# Films with (010) faces that contain iridium: computed mean nearest-neighbour distance, density of states near the Fermi level and work function

The following table holds the mean nearest-neighbour distance, density of states near the Fermi level and work function of 14 films with (010) faces that contain iridium. All values come from calculations with PBE in VASP 6.6.1.

```
crystal,crystal structure,film,mean nearest-neighbour distance (Å),DOS within 0.2 eV of the Fermi level (states/eV per atom),work function (eV)
IrMoO5(010),Amm2,5.9 Å,1.892,0.4,5.52
TiIrO4(010),Cmmm,9.8 Å,1.946,0.5,5.86
RhIrO4(010),Cmmm,6.4 Å,1.969,0.7,6.24
IrWO4(010),Cmmm,13.5 Å,1.975,0.4,4.90
NiIrSi2(010),Pmc2_1,6.0 Å,2.300,0.6,4.81
CoNi2IrSi4(010),–,"12 Å, Co at the surface",2.300,0.5,4.39
Ni2PtIrSi4(010),–,"12 Å, Ir at the surface",2.319,0.4,4.77
Ni2IrRuSi4(010),–,"12 Å, Ru at the surface",2.319,0.4,4.28
Rh3IrSi4(010),–,"9 Å, Ir at the surface",2.384,0.3,4.71
PtIrSi2(010),Pmc2_1,18.2 Å,2.403,0.2,4.70
TiIrSi2(010),Pmc2_1,14.0 Å,2.412,0.6,4.68
TaIrSi2(010),Pmn2_1,11.2 Å,2.503,0.6,4.31
HfIrSi2(010),Pmn2_1,11.5 Å,2.514,0.4,3.73
Ti2Al3Ir(010),–,"12 Å, Ir at the surface",2.687,0.8,4.13
```

Sorting by mean nearest-neighbour distance, we find that the work function mostly falls as the mean nearest-neighbour distance rises. Rh3IrSi4(010) departs from this tendency. Its mean nearest-neighbour distance is larger than that of CoNi2IrSi4(010) (2.384 Å against 2.300 Å), but its work function is larger (4.71 eV against 4.39 eV).